### Computed values of Fermi velocity and maximum atomic spin moment, crystals of three elements

For 12 crystals of three elements, we calculated the Fermi velocity and maximum atomic spin moment with r2SCAN+rVV10, using VASP 6.6.1. The results are collected in the following table. The atomic positions and cell shapes were relaxed with PBE first. Unlike the other columns, the mean atomic mass is simply worked out from the formula.

| crystal | structure | mean atomic mass (u) | mean Fermi velocity (×10⁵ m/s) | max. spin moment of an atom (μB) |
|---|---|---|---|---|
| AlCoPt | P3m1 | 93.67 | 3.18 | 1.577 |
| CoNi2Pt | P2/m | 92.85 | 3.37 | 2.023 |
| EuSnN2 | P3m1 | 74.67 | 1.46 | 6.276 |
| CoNi2Cu | Cmmm | 59.97 | 3.43 | 2.039 |
| MnZnNi2 | Pmmm | 59.43 | 5.78 | 3.727 |
| Ni2PdPt | P2/m | 104.72 | 4.55 | 1.025 |
| Co2NiRu | Pmm2 | 69.41 | 2.77 | 1.989 |
| LiMnO2 | R3m | 23.47 | 1.48 | 3.801 |
| EuGeN2 | P3m1 | 63.15 | 1.38 | 6.310 |
| Mn2CoGe | F-43m | 60.36 | 2.84 | 3.350 |
| Co2NiIr | Pmm2 | 92.19 | 3.16 | 2.033 |
| EuSiN2 | P3m1 | 52.01 | 1.18 | 6.482 |

The largest maximum atomic spin moment in the table belongs to EuSiN2, with 6.482 μB, and the smallest to Ni2PdPt, with 1.025 μB. On the whole, a larger maximum atomic spin moment tends to come with a lower mean atomic mass. This does not hold for EuSnN2 and CoNi2Cu. The maximum atomic spin moment of EuSnN2 is larger (6.276 μB against 2.039 μB), but its mean atomic mass of 74.67 u is higher than the 59.97 u of CoNi2Cu. Compare EuGeN2 with MnZnNi2 as well: with 6.310 μB against 3.727 μB, EuGeN2 has the larger maximum atomic spin moment, but with 63.15 u against 59.43 u, its mean atomic mass is higher. The maximum atomic spin moment decreases step by step through the series EuSiN2 6.482 μB, EuGeN2 6.310 μB, EuSnN2 6.276 μB. Although MnZnNi2 and LiMnO2 are close in maximum atomic spin moment, at 3.727 μB and 3.801 μB, their mean atomic mass is quite different (59.43 u and 23.47 u).